Table of maximum atomic spin moment and degree of spin polarisation near the Fermi level for crystals that contain copper

Here you will find 9 crystals that contain copper, each with its maximum atomic spin moment and degree of spin polarisation near the Fermi level as calculated in GPAW 26.7.0 at the PBE level. Before these calculations, all structures had been relaxed with PBEsol.

```
crystal                max. spin moment of an atom (μB)  degree of spin polarisation (%)
Mn2CuAgAs2 (P-4m2)                                 3.14                               21
FeCoCu (P3m1)                                      2.04                               38
Co5CuPt2 (P3m1)                                    1.88                               61
CoCuAg (P3m1)                                      1.64                               62
CoCu6Pt (P-6m2)                                    1.45                               60
ScVCu2 (P4/mmm)                                    1.20                               16
Ni3Cu (Cmmm)                                       0.52                               64
TiCuPt (half-Heusler)                              0.51                               17
NiCu (P-3m1)                                       0.46                               62
```

The highest degree of spin polarisation near the Fermi level belongs to Ni3Cu, and the lowest to ScVCu2. The degree of spin polarisation near the Fermi level does not follow the maximum atomic spin moment in any clear way here. The 4 crystals that contain cobalt have a mean degree of spin polarisation near the Fermi level of 55 %, the others one of 36 %.